For 14 nitrogen vacancies, the maximum shift of a host atom and defect formation energy were calculated with PET-OMat-S using UPET 0.3.1. The results are tabulated below.

```
crystal	crystal structure	defect	max. shift of a host atom (Å)	defect formation energy (eV)
Al3Ga2In3N8	P3m1	N vacancy (next to 1 Ga and 3 In), cell of 47 atoms	0.173	0.724
ZrCr2N3	I4/mmm	N vacancy (next to 5 Cr and 1 Zr), cell of 23 atoms	0.112	1.522
Sc4AlInN6	Cmmm	N vacancy (site 1 of 4), cell of 23 atoms	0.343	1.803
Sc2AlInN4	Pmm2	N vacancy (site 1 of 4), cell of 31 atoms	0.691	2.048
ZrSi2Ge3N8	R-3m	N vacancy (next to 3 Ge and 1 Si), cell of 27 atoms	1.142	2.183
TiTaWN3	P3m1	N vacancy (next to 3 Ta and 3 W), cell of 23 atoms	0.023	2.423
Al3Ga2InN6	P3m1	N vacancy (site 4 of 6), cell of 35 atoms	0.144	2.454
Sc2GaInN4	R-3m	N vacancy (next to 3 Ga and 3 Sc), cell of 31 atoms	0.053	2.910
Zr3TiN4	Pm-3m	N vacancy (next to 2 Ti and 4 Zr), cell of 31 atoms	0.141	3.049
ZrSi2N4	Pm	N vacancy (site 8 of 8), cell of 27 atoms	0.201	3.271
Zr5C2N3	R-3m	N vacancy (site 2 of 2), cell of 39 atoms	0.064	3.361
ScTiN2	Pmmn	N vacancy (next to 2 Sc and 4 Ti), cell of 31 atoms	0.139	3.405
Sc4AlN5	C2/m	N vacancy (next to 2 Al and 4 Sc), cell of 29 atoms	0.126	3.407
Al4Ga2P3N3	P3m1	N vacancy (site 1 of 3), cell of 47 atoms	0.325	3.615
```

The maximum shift of a host atom was largest for the N vacancy in ZrSi2Ge3N8, with 1.142 Å, and smallest for the N vacancy in TiTaWN3, with 0.023 Å. The maximum shift of a host atom and the defect formation energy showed no evident connection across these crystals.

The defect energies assumed neutral defects and exchange of atoms with the pure elements.